Crystals that contain indium, with calculated formation energy and mean nearest-neighbour distance

The table lists 20 crystals that contain indium with their formation energy and mean nearest-neighbour distance. All values were calculated with PET-MAD-S 1.6 in UPET 0.3.1.

| crystal | formation energy (eV/atom) | mean nearest-neighbour distance (Å) |
|---|---|---|
| Al6GaInN8 (Pm) | -1.2978 | 1.90 |
| YSc2InAs4 (I4/mmm) | -1.1939 | 2.82 |
| NaInBr4 (R-3m) | -1.1842 | 2.80 |
| ScAlGaInN4 (Pm) | -0.9938 | 1.96 |
| In4Se5S (P1) | -0.6987 | 2.56 |
| AlInPt (half-Heusler) | -0.6963 | 2.68 |
| In2TeS (Cm) | -0.5348 | 2.64 |
| InCuSeS (P3m1) | -0.5182 | 2.40 |
| AlIn3As4 (Amm2) | -0.4221 | 2.55 |
| Ga4In3As7 (R3m) | -0.3876 | 2.49 |
| Ga2In2As3P (R3m) | -0.3704 | 2.49 |
| GaIn5SbP5 (P3m1) | -0.3117 | 2.53 |
| In4Sb2AsP (R3m) | -0.2613 | 2.66 |
| InAlSb2 (P3m1) | -0.2255 | 2.73 |
| Ga2InBP4 (P3m1) | -0.2129 | 2.25 |
| Zn2In3CdPt2 (I4mm) | -0.2109 | 2.77 |
| In3BN4 (P-43m) | -0.1048 | 1.83 |
| Ga2In4As3N3 (Cm) | -0.1006 | 2.22 |
| GaIn3N4 (P2/m) | 0.0448 | 2.23 |
| In3Cu2 (C2/m) | 0.1084 | 2.70 |

The formation energy ranges from -1.2978 eV/atom for Al6GaInN8 to 0.1084 eV/atom for In3Cu2. The formation energy and the mean nearest-neighbour distance show no clear relation in this table. Ga2InBP4 and Zn2In3CdPt2 agree closely in formation energy, with -0.2129 eV/atom and -0.2109 eV/atom. They differ clearly in mean nearest-neighbour distance, with 2.25 Å and 2.77 Å.